Below are the defect formation energy and density of states near the Fermi level of 20 point defects in crystals that contain indium. They were calculated with PBE. The program was VASP.

| crystal | crystal structure | defect | defect formation energy (eV) | DOS within 0.4 eV of the Fermi level (states/eV per atom) |
|---|---|---|---|---|
| LiInMo3O8 | P3m1 | O vacancy (next to 1 In and 2 Mo), cell of 25 atoms | 5.1 | 0.103 |
| MnIn2FeO6 | P-6m2 | O vacancy (next to 3 Fe), cell of 29 atoms | 2.8 | 0.286 |
| InPt5As | P4/mmm | Pt-on-As antisite, cell of 28 atoms | 2.1 | 0.498 |
| GaInSbAs | R3m | Sb interstitial, cell of 29 atoms | 1.9 | 0.149 |
| Hf2InC | P6_3/mmc | Hf-on-In antisite, cell of 32 atoms | 1.6 | 0.416 |
| Ti2InC | P6_3/mmc | Ti-on-In antisite, cell of 32 atoms | 1.3 | 0.560 |
| In4P3N | P-43m | P-on-In antisite, cell of 32 atoms | 1.2 | 0.065 |
| LaIn5Ir | P4/mmm | Ir-on-In antisite (12-fold site), cell of 28 atoms | 0.9 | 0.425 |
| GaInAg9Bi | P3m1 | Ag interstitial, cell of 37 atoms | 0.7 | 0.293 |
| Li2InPd | F-43m | Li vacancy (next to 4 In and 4 Li), cell of 31 atoms | 0.7 | 0.404 |
| InCuAu2 | P4/mmm | In vacancy, +1% biaxial strain in the (001) plane, cell of 31 atoms | 0.6 | 0.319 |
| GaInBAs3 | P3m1 | In-on-Ga antisite, cell of 24 atoms | 0.6 | 0.072 |
| Ta6InSn | Pm-3 | In-on-Ta antisite, cell of 32 atoms | 0.4 | 0.887 |
| MgIn5 | P-62m | Mg-on-In antisite (next to 10 In and 2 Mg), cell of 36 atoms | −0.1 | 0.480 |
| In2AsN | R3m | H interstitial, −2% biaxial strain in the (0001) plane, cell of 29 atoms | −0.1 | 0.223 |
| InBiSb2Te6 | Imm2 | Te vacancy (site 6 of 6), cell of 29 atoms | −0.2 | 0.418 |
| InCu2Ag3 | P-6m2 | In vacancy, cell of 23 atoms | −0.5 | 0.302 |
| GaInAsN | P3m1 | O interstitial, cell of 37 atoms | −0.5 | 0.106 |
| In2CN | R-3m | N vacancy, cell of 27 atoms | −0.7 | 0.365 |
| In2Te3 | Immm | Te vacancy (site 4 of 4), cell of 29 atoms | −0.7 | 0.438 |

The density of states near the Fermi level does not follow the defect formation energy in any clear way here. The In-on-Ta antisite in Ta6InSn has the highest density of states near the Fermi level in the table, at 0.887 states/eV per atom. The P-on-In antisite in In4P3N has the lowest, at 0.065 states/eV per atom.

Every defect is neutral. The pure elements serve as the source and sink of the exchanged atoms.